# Progress table: distance to the site's neighbours and substitution energy of point defects in crystals that contain aluminium

Below are the distance to the site's neighbours and substitution energy for 20 point defects in crystals that contain aluminium. I obtained every value from r2SCAN calculations run in VASP.

| crystal | crystal structure | defect | mean distance to neighbours (Å) | substitution energy (eV) |
|---|---|---|---|---|
| ScAlO3 | R3c | Ge-doped, cell of 40 atoms | 2.0543 | 6.60 |
| GaAl3N4 | Pm | Cd-doped, cell of 32 atoms | 2.1900 | 6.24 |
| Sc3AlN4 | Cmmm | C-doped, cell of 32 atoms | 2.2226 | 4.28 |
| Al2PN | P3m1 | Si-doped, cell of 36 atoms | 2.3240 | 2.73 |
| Zn3Al2S6 | R3 | Cl-doped, cell of 33 atoms | 2.4103 | 1.77 |
| Al3In2AsP4 | R3m | Ge-doped, cell of 40 atoms | 2.4302 | 1.50 |
| GaAlP2 | R3m | S-doped, cell of 28 atoms | 2.4562 | 0.18 |
| Al2GaSb3 | I-4m2 | Ge-doped, cell of 30 atoms | 2.4751 | 1.01 |
| Al3As2P | I-4m2 | Ge-doped, cell of 30 atoms | 2.4865 | 2.33 |
| AlB2 | P6/mmm | Hg-doped, cell of 24 atoms | 2.5247 | 4.30 |
| Al7As5P2 | R3m | Mg-doped, cell of 42 atoms | 2.5398 | 1.01 |
| AlGa5As6 | P3m1 | Hg-doped, cell of 36 atoms | 2.6016 | 1.77 |
| TiAlCu2 | Heusler | Ag-doped, cell of 32 atoms | 2.6752 | 0.78 |
| NbAlRu2 | Heusler | Ga-doped, cell of 32 atoms | 2.6774 | 0.65 |
| Al4SbAsP2 | R3m | Te-doped, cell of 32 atoms | 2.6813 | 0.23 |
| TiTaAl12Mo2 | I4/mmm | Si-doped, cell of 32 atoms | 2.7310 | 0.77 |
| Cr2AlC | P6_3/mmc | Ga-doped, cell of 32 atoms | 2.7318 | 0.19 |
| Al | I4/mmm | Be-doped, cell of 36 atoms | 2.7624 | 0.64 |
| Ta2Al5Ag | P4/mmm | Pt-doped, cell of 32 atoms | 2.9423 | −2.33 |
| Al2In | CdI2 type | Cd-doped, cell of 27 atoms | 3.0682 | 0.09 |

Ge-doped ScAlO3 comes out with the highest substitution energy in the table, 6.60 eV, while the lowest substitution energy, −2.33 eV, belongs to Pt-doped Ta2Al5Ag. Broadly, a crystal with a larger distance to the site's neighbours has a lower substitution energy in these results. The trend fails for Ag-doped TiAlCu2 and S-doped GaAlP2. Ag-doped TiAlCu2 leads in distance to the site's neighbours, 2.6752 Å to 2.4562 Å, and yet its substitution energy of 0.78 eV is higher than the 0.18 eV of S-doped GaAlP2. All defects I consider are neutral. Their energies refer to atoms exchanged with the pure elements.